The table below lists the band gaps of 11 crystals of two elements, calculated with r2SCAN+D4 in the unnamed plane-wave code. From the formula alone follows the mean atomic mass, so this column is not a calculated result.

| crystal | mean atomic mass (u) | band gap (eV) |
|---|---|---|
| NiGe2 (Cmce) | 68.0 | 0.00 |
| GePd (Pnma) | 89.5 | 0.00 |
| VSi2 (P6_422) | 35.7 | 0.00 |
| CoSb3 (skutterudite) | 106.1 | 0.47 |
| CrBr2 (C2/m) | 70.6 | 0.83 |
| WS2 (R3m) | 82.7 | 1.25 |
| WCl6 (R-3) | 56.6 | 1.89 |
| CeO2 (fluorite) | 57.4 | 2.22 |
| TiO2 (Pbca) | 26.6 | 2.74 |
| Li2Se (antifluorite) | 31.0 | 3.47 |
| LiF (zinc blende) | 13.0 | 8.70 |

There is a tendency for the mean atomic mass to be lower where the band gap is larger. For WS2 and VSi2, the tendency is reversed. Although WS2 has the larger band gap (1.25 eV against 0.00 eV), its mean atomic mass of 82.7 u is higher than that of VSi2, 35.7 u. An exception of the same kind is CoSb3 compared with NiGe2. Here CoSb3 has the larger band gap (0.47 eV against 0.00 eV for NiGe2), and its mean atomic mass is nevertheless higher (106.1 u against 68.0 u).